What follows are calculated change in volume per atom and distance to the site's neighbours for 14 point defects in crystals that contain phosphorus. I did the calculations in VASP at the PBE level.

| crystal | crystal structure | defect | change in volume (%) | mean distance to neighbours (Å) |
|---|---|---|---|---|
| B3PN2 | Cm | Al-doped, cell of 36 atoms | 4.100 | 1.7657 |
| P3N5 | Imm2 | Si-doped, cell of 32 atoms | 1.974 | 1.8011 |
| Al4Ga4P3N5 | Pm | 10% C | 0.094 | 1.9907 |
| Li4Zn4AsP3 | P-43m | C-doped, cell of 48 atoms | −3.129 | 2.2457 |
| Al3Ga4P7 | R3m | 8.33% Si | −0.491 | 2.2970 |
| AlP | wurtzite | 25% S | −0.125 | 2.3818 |
| Al7As5P2 | R3m | 14.3% Ge | 1.102 | 2.4379 |
| Al2GaAs2P | P3m1 | Si-doped, cell of 24 atoms | 0.049 | 2.4503 |
| Al4GaP5 | I-4 | 6.67% Se | 0.410 | 2.5406 |
| Nb3AsP2 | C2 | 25% Si | 1.138 | 2.6002 |
| Al4Sb2AsP | Pm | Sn-doped, cell of 32 atoms | −0.076 | 2.6521 |
| GaAlP2 | Cm | 16.7% Sn | 6.125 | 2.6784 |
| AlIn5As4P2 | Pm | Te-doped, cell of 24 atoms | 3.139 | 2.8894 |
| In2SbP | P3m1 | Te-doped, cell of 36 atoms | 0.861 | 2.9278 |

Change in volume per atom and distance to the site's neighbours don't seem to be connected here in any obvious way. Of all the crystals here, Te-doped In2SbP has the largest distance to the site's neighbours, 2.9278 Å, and Al-doped B3PN2 the smallest distance to the site's neighbours, 1.7657 Å. For the 3 crystals that contain nitrogen I get a mean distance to the site's neighbours of 1.8525 Å, against 2.5547 Å for all the others.